Change in volume per atom and maximum gap near the Fermi level across point defects in crystals that contain oxygen

The numbers below are calculated, not measured. They give change in volume per atom and maximum gap near the Fermi level for 14 point defects in crystals that contain oxygen, from HISS runs in the unnamed code.

```json
[
  {"crystal": "LaNbO4", "crystal structure": "I4_1/a", "defect": "Ta-doped, cell of 48 atoms", "change in volume (%)": 0.0, "max. gap near the Fermi level (eV)": 6.756},
  {"crystal": "CaWO4", "crystal structure": "I4_1/a", "defect": "Mg-doped, cell of 24 atoms", "change in volume (%)": -4.2, "max. gap near the Fermi level (eV)": 6.409},
  {"crystal": "SiO2", "crystal structure": "Ibam", "defect": "4.17% Se", "change in volume (%)": 4.7, "max. gap near the Fermi level (eV)": 6.207},
  {"crystal": "NbAlO4", "crystal structure": "C2/m", "defect": "25% Ga", "change in volume (%)": 1.4, "max. gap near the Fermi level (eV)": 6.043},
  {"crystal": "SrZrTeO6", "crystal structure": "P312", "defect": "Hf-doped, cell of 54 atoms", "change in volume (%)": -0.1, "max. gap near the Fermi level (eV)": 5.750},
  {"crystal": "YTaO4", "crystal structure": "P2/c", "defect": "Sr-doped, cell of 24 atoms", "change in volume (%)": 4.4, "max. gap near the Fermi level (eV)": 5.623},
  {"crystal": "YVO4", "crystal structure": "I4_1/a", "defect": "Ta-doped, cell of 24 atoms", "change in volume (%)": 1.7, "max. gap near the Fermi level (eV)": 5.425},
  {"crystal": "SrO2", "crystal structure": "Cmcm", "defect": "6.25% Ba", "change in volume (%)": 1.3, "max. gap near the Fermi level (eV)": 5.369},
  {"crystal": "TiZnO3", "crystal structure": "R-3", "defect": "Hg-doped, cell of 40 atoms", "change in volume (%)": 2.3, "max. gap near the Fermi level (eV)": 5.266},
  {"crystal": "HfSiO4", "crystal structure": "I4_1/amd", "defect": "12.5% V", "change in volume (%)": -1.6, "max. gap near the Fermi level (eV)": 4.662},
  {"crystal": "BaO", "crystal structure": "NiAs type", "defect": "Ca-doped, cell of 36 atoms", "change in volume (%)": -1.7, "max. gap near the Fermi level (eV)": 4.480},
  {"crystal": "SrWO4", "crystal structure": "I4_1/a", "defect": "Lu-doped, cell of 24 atoms", "change in volume (%)": -6.4, "max. gap near the Fermi level (eV)": 4.014},
  {"crystal": "MgWO4", "crystal structure": "P2/c", "defect": "P-doped, cell of 24 atoms", "change in volume (%)": 12.8, "max. gap near the Fermi level (eV)": 2.621},
  {"crystal": "Bi2SeO2", "crystal structure": "I4/mmm", "defect": "Si-doped, cell of 25 atoms", "change in volume (%)": 1.0, "max. gap near the Fermi level (eV)": 0.665}
]
```

The largest maximum gap near the Fermi level in the table belongs to Ta-doped LaNbO4 (6.756 eV). The smallest belongs to Si-doped Bi2SeO2 (0.665 eV). Maximum gap near the Fermi level and change in volume per atom don't seem related here. Neither one tells you much about the other.